Table of lattice parameter c, density and volume per atom for crystals of space group P-6 that contain silicon

The table below lists lattice parameter c, density and volume per atom for 8 crystals of space group P-6 that contain silicon. These are calculated values, obtained with r2SCAN using GPAW.

```
crystal	c (Å)	density (g/cm³)	volume per atom (Å³)
Hf3Rh3SiGe2	3.934	11.6	16.19
Pt6SiGe2	3.600	16.3	15.24
TiPt6Si2	3.495	15.6	15.04
Pt6Si2Ge	3.621	16.1	14.90
Pd6SiGe2	3.540	10.1	14.87
Ti3Co3Si2Ge	3.700	6.4	12.98
Ni3Pd3Si2Ge	3.520	9.0	12.82
Si3Ge3N8	2.997	4.3	11.39
```

Looking at the volume per atom, the range runs from 11.39 Å³ for Si3Ge3N8 up to 16.19 Å³ for Hf3Rh3SiGe2. If you compare densities and volumes per atom, the crystals with the higher densities mostly also have the larger volumes per atom.

An example that does not fit is Pt6Si2Ge against Hf3Rh3SiGe2: 16.1 g/cm³ against 11.6 g/cm³ in density, but 14.90 Å³ against 16.19 Å³ in volume per atom, so the volume per atom of Pt6Si2Ge is smaller. The relation used here is simple. Density equals mean atomic mass over volume per atom, and with u and Å³ as units the factor 1.6605 converts the result to g/cm³. If you take only the 3 crystals that contain platinum, their mean volume per atom is 15.06 Å³. For the others it is 13.65 Å³.